With r2SCAN+D3(BJ)-ATM in the unnamed plane-wave code, the mean nearest-neighbour distance, band gap and energy above the bulk were calculated for 6 single layers. The results are listed in the table.

| crystal | mean nearest-neighbour distance (Å) | band gap (eV) | energy above the bulk (J/m²) |
|---|---|---|---|
| TaS2 | 2.469 | 0.00 | 0.323 |
| NbMoSe4 | 2.549 | 0.00 | 0.369 |
| Sn4Se7S | 2.674 | 1.12 | 0.242 |
| Sn2SeS3 | 2.592 | 1.46 | 0.225 |
| TiPBr | 2.495 | 1.60 | 0.302 |
| CaCdBr4 | 2.814 | 4.04 | 0.150 |

A tendency is seen between energy above the bulk and band gap. Where the energy above the bulk is higher, the band gap is mostly smaller. TiPBr is an exception. Its energy above the bulk is higher than that of Sn4Se7S (0.302 J/m² against 0.242 J/m²). Yet its band gap, 1.60 eV, is larger than that of Sn4Se7S, 1.12 eV.